### Results for crystals that contain cadmium: Poisson's ratio, mean nearest-neighbour distance, elastic constant C44 and elastic constant C33

Calculations with MACE-MPA-0, carried out in MACE 0.3.16, provided the Poisson's ratio, mean nearest-neighbour distance, elastic constant C44 and elastic constant C33 of the 12 crystals that contain cadmium given in the table.

```
crystal	structure	Poisson's ratio	mean nearest-neighbour distance (Å)	C44 (GPa)	C33 (GPa)
Ti2MnCdO6	R3	0.347	1.951	41.4	230
CdBi2O6	P4_2/mnm	0.316	2.172	38.4	219
MnCdO2	R-3m	0.347	2.299	42.1	213
ScInCdO4	R3m	0.374	2.139	25.3	205
In2Cd2O5	P6_3/mmc	0.398	2.191	23.2	180
Mg3CdO4	P-4m2	0.334	2.022	55.2	126
ZnInCdNi	P4mm	0.420	2.777	35.5	99
In4CdAs4Se	R3m	0.333	2.668	16.1	90
CaZnCdS3	P3m1	0.428	2.498	1.3	85
Cd4HgSe2S3	R3m	0.368	2.609	11.3	73
Ca3In3CdPb	R-3m	0.323	3.357	17.1	56
In2CdSe4	I-4	0.283	2.651	19.7	40
```

The mean nearest-neighbour distances and elastic constants C33 in the table are broadly anticorrelated: crystals with a larger mean nearest-neighbour distance mostly show a lower elastic constant C33. This trend is not followed by MnCdO2 and Mg3CdO4. For MnCdO2, the mean nearest-neighbour distance is 2.299 Å and the elastic constant C33 is 213 GPa, while for Mg3CdO4 they are 2.022 Å and 126 GPa. Thus the mean nearest-neighbour distance of MnCdO2 is larger, but its elastic constant C33 is higher.

An additional case in which the trend is not obeyed is given by ZnInCdNi and Cd4HgSe2S3. Of the two, the larger mean nearest-neighbour distance is found for ZnInCdNi, at 2.777 Å versus 2.609 Å, while the elastic constant C33 of ZnInCdNi is higher, at 99 GPa versus 73 GPa. Of the crystals listed, Ca3In3CdPb has the largest mean nearest-neighbour distance (3.357 Å) and Ti2MnCdO6 the smallest mean nearest-neighbour distance (1.951 Å).